## Crystals that contain palladium: degree of spin polarisation near the Fermi level and maximum atomic spin moment

The table lists the calculated degree of spin polarisation near the Fermi level and maximum atomic spin moment of 17 crystals that contain palladium, obtained with revPBE in FLEUR MaX-R8.1. Structural relaxation preceded the calculations and was done with PBEsol.

```
crystal,degree of spin polarisation (%),max. spin moment of an atom (μB)
MnCoPdPt (Pmmm),23,3.403
FeCoPd2 (Pmmm),71,2.996
FeCoCuPd (Pmmm),64,2.978
FePd (P4/mmm),58,2.972
FeCoNiPd (Pmmm),56,2.924
FePd (R-3m),67,2.916
Fe2CoPd (P4/mmm),60,2.861
FeCoPdIr (Pmmm),1,2.845
CoPd (CsCl type),87,2.005
CoPd (WC type),73,1.979
CoPd (R-3m),74,1.946
CoPd (P4/mmm),76,1.942
Co2AgPd (P2/m),73,1.875
NiPd (WC type),83,0.850
Ni3Pd (Cmmm),79,0.769
Ni6PdPt (Pmm2),80,0.753
Ni7Pd (Fm-3m),80,0.740
```

In most cases the degree of spin polarisation near the Fermi level is lower where the maximum atomic spin moment is larger. The tendency does not hold for FeCoPd2 and FeCoPdIr: the maximum atomic spin moment of FeCoPd2 is larger (2.996 μB against 2.845 μB), while its degree of spin polarisation near the Fermi level is higher (71 % against 1 %). Among these crystals the maximum atomic spin moment is largest for MnCoPdPt (3.403 μB) and smallest for Ni7Pd (0.740 μB). Averaged over the 5 crystals that contain nickel, the maximum atomic spin moment is 1.207 μB, compared with 2.560 μB for the rest.